**Tabulated minimum direct gap, c-axis lattice thermal conductivity at 300 K, density and minimum optical phonon frequency for crystals that contain magnesium**

Calculated values of the minimum direct gap, c-axis lattice thermal conductivity at 300 K, density and minimum optical phonon frequency are given below for 8 crystals that contain magnesium. They were obtained with PBEsol, using the unnamed code.

\begin{tabular}{lrrrrr}
\hline
crystal & structure & minimum direct gap (eV) & c-axis lattice thermal conductivity at 300 K (W/(m K)) & density (g/cm³) & min. optical phonon at Γ (cm⁻¹) \\
\hline
MgS & P4\_2/mnm & 3.280 & 17.50 & 1.988 & 41.9 \\
Mg3ZnGe2O8 & R-3m & 2.347 & 16.29 & 4.807 & 138.9 \\
MgHfN2 & R-3m & 2.243 & 13.47 & 8.625 & 156.9 \\
MgZn3S4 & P3m1 & 2.217 & 13.19 & 3.617 & 50.6 \\
MgZn3SeS3 & P3m1 & 1.608 & 9.20 & 3.947 & 49.9 \\
Mg2Cd3Te5 & R3m & 1.064 & 3.50 & 5.023 & 21.3 \\
MgPb2SeS2 & P-3m1 & 0.686 & 1.15 & 6.768 & 50.6 \\
MgPb3Te2Se2 & R3m & 0.523 & 0.94 & 7.613 & 39.4 \\
\hline
\end{tabular}

Sorting by the minimum direct gap and sorting by the c-axis lattice thermal conductivity at 300 K yield the same order of the crystals in every position. A mean minimum direct gap of 0.939 eV is obtained for the 3 crystals that contain selenium, as compared with 2.230 eV for the others. The largest minimum direct gap in the table is found for MgS (3.280 eV), and the smallest minimum direct gap for MgPb3Te2Se2 (0.523 eV).